**Table of volume per atom and density of states near the Fermi level for crystals that contain iodine**

I calculated the volume per atom and density of states near the Fermi level of 8 crystals that contain iodine with PBEsol, using SIESTA, and collected the results in the following table. No calculation was needed for the mean atomic mass, as it was obtained from the formula of each crystal.

```
crystal                   mean atomic mass (u)  volume per atom (Å³)  DOS within 0.2 eV of the Fermi level (states/eV per atom)
Ag2I3 (R-3c)                               119                 30.99                                                       1.06
KPtS6I (P312)                               61                 27.16                                                       1.06
AgHgI2 (P3m1)                              141                 38.52                                                       0.95
Ta2I (C2/m)                                163                 20.85                                                       0.91
LaI (NiAs type)                            133                 31.90                                                       0.52
AuAsPI (Pmm2)                              107                 23.40                                                       0.46
KCdI3 (cubic perovskite)                   106                 41.11                                                       0.33
Cu3IO (Pm-3m)                               67                 14.57                                                       0.31
```

The density of states near the Fermi level and the mean atomic mass did not appear to be related in any clear way.